**Density of states near the Fermi level and work function of films with (11-20) faces**

For 8 films with (11-20) faces, we calculated the density of states near the Fermi level and work function with r2SCAN in VASP 6.6.1, and the results are gathered in the table below. All structures had first been relaxed with PBEsol, and the calculations were then done on those structures.

<table>
<tr><th>crystal</th><th>crystal structure</th><th>film</th><th>DOS within 0.2 eV of the Fermi level (states/eV per atom)</th><th>work function (eV)</th></tr>
<tr><td>NiPdSi(11-20)</td><td>P3m1</td><td>7.9 Å</td><td>0.555</td><td>4.88</td></tr>
<tr><td>PtSn(11-20)</td><td>NiAs type</td><td>8.2 Å</td><td>0.568</td><td>4.67</td></tr>
<tr><td>Co2AsI(11-20)</td><td>P-6m2</td><td>10.8 Å</td><td>0.838</td><td>4.61</td></tr>
<tr><td>ZrAs(11-20)</td><td>P6_3/mmc</td><td>3.8 Å</td><td>0.483</td><td>4.59</td></tr>
<tr><td>W2MoN3(11-20)</td><td>P-6m2</td><td>7.1 Å</td><td>0.490</td><td>4.52</td></tr>
<tr><td>TaNb3N4(11-20)</td><td>P-6m2</td><td>5.9 Å</td><td>0.554</td><td>3.86</td></tr>
<tr><td>YB2(11-20)</td><td>–</td><td>12 Å, Y at the surface</td><td>0.346</td><td>2.95</td></tr>
<tr><td>Ba4Ca6N5(11-20)</td><td>–</td><td>9 Å, Ba at the surface</td><td>0.322</td><td>2.02</td></tr>
</table>

There is a general tendency for the work function to be larger in crystals whose density of states near the Fermi level is higher. Compare Co2AsI(11-20) with NiPdSi(11-20). Although the density of states near the Fermi level of Co2AsI(11-20) (0.838 states/eV per atom) is higher than that of NiPdSi(11-20) (0.555 states/eV per atom), the work function of Co2AsI(11-20) (4.61 eV) is smaller than that of NiPdSi(11-20) (4.88 eV). A similar case involves TaNb3N4(11-20) and ZrAs(11-20). Comparing the two, TaNb3N4(11-20) has the higher density of states near the Fermi level at 0.554 states/eV per atom, whereas ZrAs(11-20) has 0.483 states/eV per atom. Even so, the work function of TaNb3N4(11-20) is smaller than that of ZrAs(11-20), 3.86 eV against 4.59 eV. The work function ranges from 2.02 eV for Ba4Ca6N5(11-20) up to 4.88 eV for NiPdSi(11-20). The mean work function is 3.47 eV among the 3 crystals that contain nitrogen and 4.34 eV among the rest.